### Crystals that contain hafnium: density and band gap

We calculated the density and band gap of 11 crystals that contain hafnium with WC in GPAW, and the table summarizes the results.

| crystal | density (g/cm³) | band gap (eV) |
|---|---|---|
| HfSi5N8 (F-43m) | 5.541 | 3.1 |
| Zr3HfO8 (P-4m2) | 7.298 | 4.1 |
| HfZnO3 (R3c) | 8.418 | 3.5 |
| HfZnO3 (R-3) | 8.448 | 3.9 |
| HfB2 (P6/mmm) | 11.294 | 0.0 |
| HfCu (CsCl type) | 12.222 | 0.0 |
| HfCo (CsCl type) | 12.861 | 0.0 |
| HfAlIrRu (F-43m) | 13.646 | 0.0 |
| HfTaC2 (P4/mmm) | 13.730 | 0.0 |
| HfNbW4C6 (P3m1) | 13.929 | 0.0 |
| HfTlIrRu (F-43m) | 16.641 | 0.0 |

The density ranges from 5.541 g/cm³ for HfSi5N8 to 16.641 g/cm³ for HfTlIrRu. Crystals with a higher density mostly have a smaller band gap, though this is a tendency and not a strict rule. Compare HfZnO3 (R-3) with HfSi5N8. Although HfZnO3 (R-3) has the higher density (8.448 g/cm³ versus 5.541 g/cm³), its band gap of 3.9 eV is larger than the 3.1 eV of HfSi5N8. If we separate out the 3 crystals that contain oxygen, their mean density comes to 8.055 g/cm³, against 12.483 g/cm³ for the rest.

These results do not establish that every crystal listed can be made. Some exist only as computed structures.